We calculated the Grüneisen parameter, heat capacity at 300 K, minimum optical phonon frequency and elastic constant C44 of 18 crystals that contain nickel with PBEsol, using VASP. The results are listed below.

| crystal | structure | Grüneisen parameter at 300 K | isobaric heat capacity at 300 K (J/(K·mol of atoms)) | min. optical phonon at Γ (cm⁻¹) | C44 (GPa) |
|---|---|---|---|---|---|
| NiSe2 | Pa-3 | 1.68 | 24.55 | 96.57 | 46.00 |
| NbAlNi2 | Heusler | 2.24 | 24.16 | 116.01 | 88.01 |
| NiAsS | P2_13 | 1.38 | 23.16 | 120.29 | 57.84 |
| ScGaNi2 | Heusler | 2.08 | 24.48 | 130.83 | 74.60 |
| LuNiBi | half-Heusler | 1.67 | 24.50 | 133.06 | 50.62 |
| NiCu | R-3m | 1.92 | 24.12 | 136.70 | 66.09 |
| TiNiRuSi2 | I-4m2 | 1.80 | 22.27 | 137.58 | 61.27 |
| TaGaNi2 | Heusler | 2.31 | 24.75 | 139.56 | 93.00 |
| NiRu | R-3m | 2.25 | 24.69 | 140.93 | 138.58 |
| TaInNi2 | Heusler | 2.41 | 24.93 | 141.35 | 98.32 |
| LaNi2B2C | I4/mmm | 1.46 | 19.61 | 142.15 | 55.82 |
| AlGaNi2 | Heusler | 2.17 | 23.85 | 161.27 | 116.06 |
| Al2NiRu | P4/mmm | 1.77 | 22.63 | 166.80 | 115.97 |
| ScNi2Si2 | I4/mmm | 1.69 | 22.49 | 171.89 | 80.14 |
| Ni3Ge | Cu3Au type | 2.15 | 23.94 | 171.91 | 121.15 |
| ZrNiSn | half-Heusler | 1.56 | 23.67 | 198.84 | 72.11 |
| VNi3 | I4/mmm | 1.92 | 23.65 | 214.02 | 152.40 |
| TiNiSi | half-Heusler | 1.43 | 21.72 | 305.15 | 109.13 |

The Grüneisen parameter is largest for TaInNi2, at 2.41, and smallest for NiAsS, at 1.38. Crystals with a higher heat capacity at 300 K mostly have a larger Grüneisen parameter as well.

NiSe2 and AlGaNi2 go against this tendency. NiSe2 has the higher heat capacity at 300 K (24.55 J/(K·mol of atoms) against 23.85 J/(K·mol of atoms)), yet its Grüneisen parameter is smaller: 1.68 against 2.17. Averaged over the 3 crystals that contain gallium, the Grüneisen parameter is 2.19. For the rest it is 1.82.